We calculated the net spin moment per atom, density and volume per atom of 7 crystals of four elements. The method was PBE, and the program was GPAW. The results fill the table below.

```
crystal,net moment per atom (μB),density (g/cm³),volume per atom (Å³)
AlFe2BiO6 (R3),0.000,6.5,11.3
Ba2HfVO6 (P4/mmm),0.099,7.2,13.8
HfVCoSi2 (I-4m2),0.389,7.8,14.7
Ti2Al2Cu3Ag (Pm),0.035,6.3,14.9
ZrTaCoSi2 (I-4m2),0.335,8.0,16.0
LaGa2FePt (I-4m2),0.478,9.1,19.4
CrCuAsBr (R3m),0.750,5.4,20.7
```

Crystals with a larger net spin moment per atom mostly have a larger volume per atom as well. The rule is not strict, though. Not every crystal fits. Ba2HfVO6 has a larger net spin moment per atom than Ti2Al2Cu3Ag, 0.099 μB against 0.035 μB. Yet its volume per atom is smaller, 13.8 Å³ against 14.9 Å³. At the top for volume per atom stands CrCuAsBr, with 20.7 Å³. At the bottom stands AlFe2BiO6, with 11.3 Å³.

Volumes from PBE tend to be a little too large. As a result, the densities come out slightly low.